### Table of Poisson's ratio, bulk modulus and minimum optical phonon frequency for crystals that contain arsenic

The values below were calculated, not measured. They cover Poisson's ratio, bulk modulus and minimum optical phonon frequency for 11 crystals that contain arsenic and were obtained with PET-OMAD-S in UPET.

| crystal | structure | Poisson's ratio | bulk modulus (GPa) | min. optical phonon at Γ (cm⁻¹) |
|---|---|---|---|---|
| Al4Bi2SbAs | P-42m | 0.2811 | 48.4 | 43.34 |
| Al2In2BiAs3 | Amm2 | 0.3088 | 52.0 | 26.66 |
| Al2Ga3Sb4As | Imm2 | 0.2701 | 52.0 | 45.13 |
| AlGa2SbAs2 | Pmn2_1 | 0.2524 | 59.2 | 47.59 |
| Ga6As5P | P3m1 | 0.2574 | 65.8 | 36.55 |
| In4As2PN | Pm | 0.3164 | 66.5 | 37.41 |
| Cu3AsSe4 | P-43m | 0.3795 | 70.2 | 55.53 |
| Al3As2P | Imm2 | 0.2787 | 72.2 | 86.98 |
| AlB3As4 | P-43m | 0.2301 | 107.9 | 128.42 |
| AlBAsN | R3m | 0.2507 | 146.8 | 150.80 |
| NbAs | WC type | 0.2596 | 152.0 | 261.24 |

On the whole, a higher bulk modulus went with a higher minimum optical phonon frequency in this table. The comparison of Ga6As5P with Al2Ga3Sb4As ran the other way. With 65.8 GPa against 52.0 GPa, Ga6As5P had the higher bulk modulus, yet its minimum optical phonon frequency of 36.55 cm⁻¹ was lower than the 45.13 cm⁻¹ of Al2Ga3Sb4As.